Calculated minimum direct gaps for crystals with the rock-salt structure

Here you find calculated minimum direct gaps for 6 crystals with the rock-salt structure. The method is PW91, and the program is PySCF. Structure relaxation was a separate step. It used another method, PBEsol. The mean atomic mass is not a calculated result. It follows from the formula.

| crystal | mean atomic mass (u) | minimum direct gap (eV) |
|---|---|---|
| CaSe | 60 | 2.980 |
| PbS | 120 | 0.327 |
| CaTe | 84 | 2.600 |
| LiH | 4 | 3.192 |
| AgCl | 72 | 3.180 |
| CaS | 36 | 3.195 |

PbS has the smallest minimum direct gap of all entries. CaS has the largest minimum direct gap. As a rule, a larger minimum direct gap comes with a lower mean atomic mass. There may be exceptions. Take AgCl and CaSe. The minimum direct gap of AgCl is larger (3.180 eV vs. 2.980 eV), but its mean atomic mass is higher (72 u vs. 60 u). This goes against the trend. LiH and AgCl have almost the same minimum direct gap, 3.192 eV and 3.180 eV. Their mean atomic mass differs clearly: 4 u for LiH, 72 u for AgCl.